## Formation energy and volume per atom calculated for crystals that contain copper

The following table gives formation energy and volume per atom for 12 crystals that contain copper. The values were obtained with PBEsol, as implemented in VASP. The mean atomic mass is not a calculated result but follows directly from the formula.

\begin{tabular}{lrrrr}
\hline
crystal & structure & formation energy (eV/atom) & mean atomic mass (u) & volume per atom (Å³) \\
\hline
CuAgO4 & Imma & 0.095 & 39 & 12.723 \\
Cu12Sn3Sb & Pmm2 & -0.007 & 78 & 13.934 \\
NiCu2Ag & P2 & 0.134 & 73 & 12.470 \\
CuPb2H6 & I4/mmm & 0.339 & 54 & 10.503 \\
CuAgCl2 & R-3m & -0.340 & 61 & 17.737 \\
CuBiS2 & R-3m & -0.215 & 84 & 19.059 \\
SrNiCuAs2 & I-4m2 & -0.611 & 72 & 17.644 \\
Cs6CuAuO2 & P-6m2 & -0.596 & 109 & 36.625 \\
InCuO2 & P3m1 & -0.912 & 53 & 13.623 \\
CdCu2SiTe4 & Aem2 & -0.113 & 97 & 27.402 \\
Cu3IBr2 & I4/mmm & -0.150 & 80 & 19.593 \\
ZrCu & R-3m & 0.186 & 77 & 17.394 \\
\hline
\end{tabular}

Of the crystals listed, Cs6CuAuO2 has the largest volume per atom (36.625 Å³) and CuPb2H6 the smallest (10.503 Å³). The volume per atom and the mean atomic mass tend to rise together: a larger volume per atom usually comes with a higher mean atomic mass. The tendency fails for CuAgCl2 and Cu12Sn3Sb. Although CuAgCl2 has the larger volume per atom, 17.737 Å³ against 13.934 Å³, its mean atomic mass of 61 u is lower than the 78 u of Cu12Sn3Sb. The comparison of CuAgO4 with CuPb2H6 likewise departs from the trend: with a larger volume per atom of 12.723 Å³ against 10.503 Å³, CuAgO4 still has a lower mean atomic mass, 39 u compared with 54 u. Whether every crystal listed here can be synthesized is not established by these calculations. Some are known only as hypothetical structures.